## Computed longitudinal speed of sound, Poisson's ratio and formation energy for crystals that contain tantalum

For 9 crystals that contain tantalum, the longitudinal speed of sound, Poisson's ratio and formation energy were computed with MACE-MPA-0 using MACE, and the results are given in the table.

| crystal | structure | longitudinal speed of sound (km/s) | Poisson's ratio | formation energy (eV/atom) |
|---|---|---|---|---|
| K2TaRuO6 | Fm-3m | 6.844 | 0.2803 | -2.07 |
| Sr2TaAlO6 | P4/mmm | 6.795 | 0.2416 | -3.17 |
| Ta6WC7 | C2/m | 6.716 | 0.2802 | -0.53 |
| Ta2Al3Co | R-3m | 5.812 | 0.2592 | -0.41 |
| TaNbSb2O10 | P1 | 5.763 | 0.2420 | -2.15 |
| RbLiTa2O6 | Pmm2 | 5.719 | 0.2473 | -2.76 |
| TaVN | Cm | 5.709 | 0.3410 | -0.86 |
| Ta2Co5Ir | Amm2 | 5.366 | 0.3209 | -0.30 |
| TaCo2Mo | Cmmm | 5.281 | 0.3493 | -0.03 |

Values of the formation energy extend from -0.03 eV/atom in the case of TaCo2Mo to -3.17 eV/atom in the case of Sr2TaAlO6. Crystals with a higher formation energy generally have a higher Poisson's ratio as well. The tendency does not hold for Ta2Al3Co and K2TaRuO6: Ta2Al3Co has the higher formation energy of the two, -0.41 eV/atom against -2.07 eV/atom, but its Poisson's ratio, 0.2592, is lower than that of K2TaRuO6, 0.2803.